The values in the following table, the formation energy and density of 10 crystals that contain iridium, were obtained from PBEsol calculations in VASP 6.6.1. Only the mean atomic mass is not a calculated result. It is obtained from the formula.

\begin{tabular}{lrrr}
\hline
crystal & mean atomic mass (u) & formation energy (eV/atom) & density (g/cm³) \\
\hline
Ni3IrSi4 (Cc) & 60.08 & -0.64 & 8.0 \\
Al2Cd4CuIr (R3m) & 94.92 & 0.03 & 8.3 \\
Al4Ni2IrRu (Pmm2) & 64.83 & -0.75 & 8.6 \\
NiIrSi2 (P4mm) & 76.77 & -0.56 & 10.1 \\
PdIr2RuGe4 (Pm) & 110.31 & -0.37 & 12.0 \\
Ga2CuIr (Heusler) & 98.80 & -0.21 & 12.1 \\
NiPd2IrGe2 (P-6m2) & 101.50 & -0.31 & 12.1 \\
MgGa6Ir6 (P6/mmm) & 122.77 & -0.27 & 13.0 \\
NiIrRu (I4mm) & 117.33 & 0.06 & 15.3 \\
CoIr3 (Cu3Au type) & 158.90 & 0.04 & 20.0 \\
\hline
\end{tabular}

On the whole, the formation energy is higher where the mean atomic mass is higher, although the rule is not strict. PdIr2RuGe4 and Al2Cd4CuIr provide a counterexample. The mean atomic mass of PdIr2RuGe4 is higher (110.31 u against 94.92 u), but the formation energy of PdIr2RuGe4 is lower (−0.37 eV/atom against 0.03 eV/atom). Of the crystals in the table, NiIrRu has the highest formation energy, at 0.06 eV/atom, while Al4Ni2IrRu has the lowest, at −0.75 eV/atom. If we separate the 5 crystals that contain nickel from the rest, their mean formation energy is −0.44 eV/atom, compared with −0.16 eV/atom for the rest.